**Density and volume per atom of crystals of space group C2**

For 11 crystals of space group C2, density and volume per atom were calculated with PBE, using VASP. The table gives the results. Mean atomic masses come from the formulas, not from the calculations.

```
crystal      density (g/cm³)  mean atomic mass (u)  volume per atom (Å³)
Cd2HgS3                    6                  86.9                 24.06
Se                         4                  79.0                 29.80
Al3B2As                    4                  29.6                 13.71
TaSi2                      9                  79.0                 14.66
AlGa2InB4P8                4                  35.8                 16.73
Be3CdS4                    3                  33.5                 16.92
Na3TlCl4                   3                  51.9                 26.81
Mg2Ti2O3                   4                  27.5                 10.92
SiGe                       4                  50.4                 21.48
BeCdS4                     3                  41.6                 20.82
Al2Ga3As5                  4                  63.8                 23.72
```

Sorting by volume per atom brings out a trend. A larger volume per atom generally means a higher mean atomic mass. SiGe and TaSi2 go against this. SiGe has the larger volume per atom (21.48 Å³ against 14.66 Å³), yet its mean atomic mass is lower: 50.4 u against 79.0 u. 29.80 Å³ for Se is the largest volume per atom listed. The smallest is 10.92 Å³, for Mg2Ti2O3.